**Effective hole mass and effective electron mass across a set of crystals of three elements**

We have now calculated the effective hole mass and effective electron mass for 11 crystals of three elements, using PBEsol in GPAW, and the results are collected in the table. Before these calculations, we relaxed all structures with PBE. The mean atomic mass is not a calculated result. It follows directly from the formula.

| crystal | hole mass (mₑ) | mean atomic mass (u) | electron mass (mₑ) |
|---|---|---|---|
| GaInP2 (P3m1) | 0.161 | 62 | 0.063 |
| MgZn3Se4 (P3m1) | 0.275 | 67 | 0.102 |
| LuGa3O6 (R3) | 2.447 | 48 | 0.254 |
| AlGa3O6 (Cm) | 4.178 | 33 | 0.257 |
| GeSnN2 (Ima2) | 0.629 | 55 | 0.266 |
| ScInN2 (P4/nmm) | 0.495 | 47 | 0.312 |
| K8SeO3 (Pm-3m) | 4.314 | 37 | 0.357 |
| TiSiC2 (P6_3mc) | 0.675 | 25 | 0.364 |
| YAlO3 (R-3c) | 0.933 | 33 | 1.110 |
| TiSiO4 (P-3m1) | 1.141 | 23 | 1.236 |
| Sc2SeO2 (I4/mmm) | 0.483 | 40 | 2.844 |

None of the other crystals reaches the effective electron mass of Sc2SeO2, which is 2.844 mₑ, and none goes below that of GaInP2, which is 0.063 mₑ. On the whole, the mean atomic mass goes down as the effective electron mass goes up, although some crystals may not fit the trend.

Sc2SeO2 and TiSiC2 go against this. The effective electron mass of Sc2SeO2 is larger (2.844 mₑ versus 0.364 mₑ), but its mean atomic mass, 40 u, is higher than the 25 u of TiSiC2. The mean effective electron mass is 1.010 mₑ among the 6 crystals that contain oxygen and 0.221 mₑ among those that don't.